Point defects in crystals that contain magnesium: maximum atomic spin moment and gap between filled and empty levels

The maximum atomic spin moment and gap between filled and empty levels shown below were computed for 8 point defects in crystals that contain magnesium using PBE0 in the unnamed code. All calculations start from crystal structures that were first relaxed with PBEsol.

| crystal | crystal structure | defect | max. spin moment of an atom (μB) | gap between filled and empty levels (eV) |
|---|---|---|---|---|
| MgZn2O3 | I-4m2 | Fe-doped, −2.4% biaxial strain in the (001) plane, cell of 54 atoms | 3.22 | 1.0 |
| MgZn7O8 | P3m1 | P-doped, cell of 48 atoms | 0.29 | 0.0 |
| Mg3Zn2O5 | R-3m | Mg vacancy (site 1 of 2), cell of 39 atoms | 0.25 | 0.0 |
| MgTiGeO5 | Amm2 | Cu-doped, cell of 48 atoms | 0.74 | 4.4 |
| MgZn5O6 | P3m1 | Ag-doped, cell of 36 atoms | 0.28 | 0.0 |
| Mg2SnS3 | P-3m1 | Br-doped, cell of 54 atoms | 0.07 | 0.9 |
| Sr2MgB2S6 | C2/m | N-doped, cell of 33 atoms | 0.38 | 2.6 |
| Mg4ZnO5 | C2/m | Cu-doped, cell of 50 atoms | 0.76 | 4.2 |

In most cases, a crystal with a larger maximum atomic spin moment than another also has a larger gap between filled and empty levels. An example of an exception is provided by Fe-doped MgZn2O3 and Cu-doped MgTiGeO5. The maximum atomic spin moment is larger for Fe-doped MgZn2O3 (3.22 μB) than for Cu-doped MgTiGeO5 (0.74 μB), but the gap between filled and empty levels is smaller for Fe-doped MgZn2O3, at 1.0 eV against 4.4 eV. The mean gap between filled and empty levels is 1.0 eV among the 5 crystals that contain zinc and 2.6 eV among the remaining ones.